For 14 point defects in crystals that contain silicon, the maximum gap near the Fermi level and maximum atomic spin moment given here were computed with HSEsol, using VASP 6.6.1. Atomic positions and cells were taken from a prior relaxation with r2SCAN.

\begin{tabular}{lrrrr}
\hline
crystal & crystal structure & defect & max. gap near the Fermi level (eV) & max. spin moment of an atom (μB) \\
\hline
MgZnSiO4 & Imma & Zn vacancy, cell of 27 atoms & 3.5 & 0.214 \\
Si3Sn3N8 & Pm & Al-doped, cell of 28 atoms & 1.9 & 0.242 \\
Si5SnN8 & Pm & 4.17\% O & 2.1 & 0.280 \\
MgSiN2 & I-42d & Sb-doped, cell of 40 atoms & 1.8 & 0.283 \\
SiCO4 & I4\_1md & As-doped, cell of 24 atoms & 2.2 & 0.284 \\
Al2SiO5 & P-1 & Cd-doped, cell of 32 atoms & 5.5 & 0.287 \\
SiO2 & P3\_221 & 16.7\% Au & 2.6 & 0.291 \\
Si2SnN4 & P2\_1/m & B-doped, cell of 28 atoms & 2.6 & 0.319 \\
YScSiO5 & C2 & Cl-doped, cell of 32 atoms & 5.1 & 0.446 \\
Si3Ge2SnN8 & C2 & Ga-doped, cell of 28 atoms & 2.2 & 0.502 \\
SiGeO4 & P-42\_1m & Ge vacancy, cell of 23 atoms & 3.0 & 0.626 \\
Si3N4 & P6\_3/m & Si vacancy, cell of 27 atoms & 3.1 & 0.755 \\
CrSiTe3 & – & Fe-doped, sheet, cell of 30 atoms & 0.8 & 3.445 \\
SiGe & zinc blende & Mn-doped, cell of 32 atoms & 0.2 & 3.994 \\
\hline
\end{tabular}

Within this table there is no discernible connection between the maximum gap near the Fermi level and the maximum atomic spin moment. A mean maximum atomic spin moment of 1.707 μB is found for the 3 crystals that contain germanium, compared with 0.622 μB for all other entries.